## Computed density of states near the Fermi level and change in volume per atom for point defects in crystals that contain titanium

For this sheet I ran HSE06 calculations in the unnamed code on 12 point defects in crystals that contain titanium. The table gives the resulting density of states near the Fermi level and change in volume per atom.

| crystal | crystal structure | defect | DOS within 0.4 eV of the Fermi level (states/eV per atom) | change in volume (%) |
|---|---|---|---|---|
| Ti | P6/mmm | Nb-doped, cell of 48 atoms | 0.68 | 0.16 |
| TiPt8 | I4/mmm | 12.5% Au | 0.60 | 1.85 |
| Ti2Sn | P6_3/mmc | 12.5% Sb | 0.57 | -0.14 |
| Ti3AlC | Pm-3m | In-doped, cell of 35 atoms | 0.45 | 0.62 |
| Zr3Ti3SiGe2 | P-62m | Sb-doped, cell of 54 atoms | 0.44 | 0.72 |
| Ti2InN | P6_3/mmc | B-doped, cell of 32 atoms | 0.38 | 2.00 |
| TiPd3 | P6_3/mmc | 8.33% Au | 0.38 | 1.29 |
| Ti2N | rutile | 12.5% V | 0.35 | -2.02 |
| Ti2AlN | P6_3/mmc | 6.25% Pb | 0.32 | 3.66 |
| Ti2O | CdI2 type | Mo-doped, cell of 27 atoms | 0.30 | 0.03 |
| Ti2AlC | P6_3/mmc | Nb-doped, cell of 32 atoms | 0.27 | 0.33 |
| Ti4O5 | I4/m | W-doped, cell of 36 atoms | 0.20 | 0.70 |

Among these crystals, the density of states near the Fermi level of Nb-doped Ti is highest, at 0.68 states/eV per atom, while that of W-doped Ti4O5 is lowest, at 0.20 states/eV per atom. Knowing the change in volume per atom of a crystal in this table tells me little about its density of states near the Fermi level.